The table below lists the volume per atom and density of 13 crystals of space group P3m1, calculated with rev-vdW-DF2 in VASP 6.6.1. The mean atomic mass is given by the formula alone, so it is not a calculated result.

| crystal | mean atomic mass (u) | volume per atom (Å³) | density (g/cm³) |
|---|---|---|---|
| GaB5PN5 | 19 | 9.299 | 3.35 |
| Ga2Ge2Se2S3 | 60 | 20.493 | 4.85 |
| TiWSeS3 | 68 | 18.944 | 5.94 |
| TiWSe2S2 | 76 | 19.623 | 6.40 |
| NbSnSe3S | 80 | 22.643 | 5.87 |
| CdSiAsI | 86 | 31.394 | 4.53 |
| Zr2Te3Se | 107 | 29.228 | 6.10 |
| VWTe2Se2 | 108 | 22.795 | 7.87 |
| Sc2GeSb2Te7 | 108 | 30.256 | 5.94 |
| GeBi3SbSe7 | 115 | 27.477 | 6.92 |
| HfMoTe3S | 115 | 25.530 | 7.47 |
| NbPt2Te3Se3 | 123 | 23.851 | 8.53 |
| Pt2TeSe3 | 126 | 22.044 | 9.47 |

Pt2TeSe3 has the highest density in the table, 9.47 g/cm³, and GaB5PN5 the lowest, 3.35 g/cm³. Crystals with a higher mean atomic mass mostly have a higher density as well. Compare CdSiAsI and TiWSeS3: the mean atomic mass is higher for CdSiAsI (86 u, against 68 u), but the density is lower (4.53 g/cm³, against 5.94 g/cm³). It might seem that CdSiAsI, with the heavier atoms, should be denser than TiWSeS3. It is less dense, though, because its atoms take up more room, at 31.394 Å³ per atom compared with 18.944 Å³. For the 6 crystals that contain tellurium, the average density is 7.56 g/cm³. For all the others it is 5.41 g/cm³.

Keep in mind that these calculations say nothing about whether each crystal can actually be made. Some of them are known only on paper.